Crystals that contain iridium: Young's modulus, maximum zone-centre phonon frequency without LO shift and bulk modulus

We calculated the Young's modulus, maximum zone-centre phonon frequency without LO shift and bulk modulus of 17 crystals that contain iridium with MACE-MPA-0. The calculations used MACE 0.3.16. The table gives the results.

| crystal | structure | Young's modulus (GPa) | max. phonon at Γ, no LO shift (cm⁻¹) | bulk modulus (GPa) |
|---|---|---|---|---|
| ZrHfIrP | Pm | 178.0 | 278 | 162.88 |
| Co2IrRuSi8 | Pmmm | 94.4 | 361 | 168.69 |
| Co2PdIrSi4 | Pm | 193.4 | 384 | 173.92 |
| Ti4FeCuIr2 | R-3m | 131.0 | 261 | 177.22 |
| Co2IrRuSi4 | Pm | 243.1 | 397 | 186.14 |
| Al5Ni2IrRu2 | P4mm | 266.1 | 373 | 193.85 |
| Al4Ni2RhIr | Pmm2 | 207.6 | 343 | 194.77 |
| TiIr2RuO8 | Pmmm | 177.9 | 674 | 222.90 |
| RhIr3O8 | P2/m | 206.9 | 647 | 236.55 |
| IrRu3O8 | Cmmm | 214.1 | 605 | 241.42 |
| IrRuO4 | P-42_1m | 222.6 | 626 | 247.00 |
| Ir3WO8 | Cmmm | 204.2 | 645 | 247.50 |
| InIr3 | Cu3Au type | 261.1 | 175 | 247.94 |
| Fe3Ni2IrB6 | Amm2 | 281.8 | 723 | 257.04 |
| Ir3WO8 | Immm | 218.4 | 659 | 257.50 |
| ScTaIr6B | F-43m | 379.7 | 687 | 319.38 |
| TiTaNbIr9 | P4mm | 502.8 | 227 | 355.69 |

Crystals with a higher bulk modulus tend to have a higher Young's modulus. Ir3WO8 (Cmmm) and Co2IrRuSi4 go against this trend. The bulk modulus of Ir3WO8 (Cmmm) is higher (247.50 GPa against 186.14 GPa). Yet its Young's modulus is lower: 204.2 GPa against 243.1 GPa.

These calculations do not show whether all of these crystals can be made. Some exist only on paper.